### Results for crystals of space group Pnma that contain oxygen: band gaps

Calculations with PBEsol, run in Quantum ESPRESSO, provide the band gaps of the 10 crystals of space group Pnma that contain oxygen below. The mean atomic mass listed here derives from the formula and needs no calculation.

| crystal | band gap (eV) | mean atomic mass (u) |
|---|---|---|
| Li3VO4 | 3.91 | 17 |
| VInO3 | 0.00 | 43 |
| Ta2PbO6 | 2.61 | 74 |
| KClO4 | 5.74 | 23 |
| LiMgPO4 | 5.57 | 18 |
| LiMnPO4 | 2.02 | 22 |
| KSbO3 | 0.16 | 42 |
| Li3PO4 | 5.87 | 14 |
| NbVO5 | 1.93 | 32 |
| WAsO5 | 0.00 | 48 |

A larger band gap generally goes along with a lower mean atomic mass in this table, although the trend is not strict. Ta2PbO6 runs against this trend. Its band gap is larger than that of KSbO3 (2.61 eV against 0.16 eV), yet its mean atomic mass is higher (74 u against 42 u).